Band gap, formation energy, effective electron mass and volume per atom of crystals of space group Cm

Each of the 11 crystals of space group Cm below appears with its band gap, formation energy, effective electron mass and volume per atom. The values come from calculations with PBE in VASP.

```
crystal       band gap (eV)  formation energy (eV/atom)  electron mass (mₑ)  volume per atom (Å³)
ScZn2Al3O8            2.800                     -2.6068               0.365                 10.57
Mg4ZnCdO6             0.339                     -1.8459               0.247                 13.48
YSc3ZrHfO10           4.439                     -3.5418               2.782                 14.25
LiZrTiBiO6            3.030                     -2.4941               2.514                 15.10
Y3ScZrHfO10           4.415                     -3.5575               0.608                 15.26
Al4As3F3              1.895                     -1.5430               0.196                 18.64
AlGa7SbP7             0.307                     -0.3636               0.141                 21.88
Al8GaInAs10           1.187                     -0.4405               0.090                 24.11
Ag2P2TeS5             1.070                     -0.1152               1.687                 26.08
MgCd5Te3Se2S          0.529                     -0.6013               0.082                 31.88
Mg3Cd5Te8             1.123                     -0.6124               0.104                 35.56
```

As a rule, the crystals with the larger volume per atom also show the higher formation energy. Compare Y3ScZrHfO10 with Mg4ZnCdO6: the volume per atom of Y3ScZrHfO10, 15.26 Å³, exceeds that of Mg4ZnCdO6, 13.48 Å³, yet the formation energy of Y3ScZrHfO10, -3.5575 eV/atom, is lower than the -1.8459 eV/atom of Mg4ZnCdO6.

The 3 crystals that contain tellurium have a mean volume per atom of 31.17 Å³, the others one of 16.66 Å³. At the top of the range in volume per atom stands Mg3Cd5Te8 with 35.56 Å³. At the bottom stands ScZn2Al3O8 with 10.57 Å³.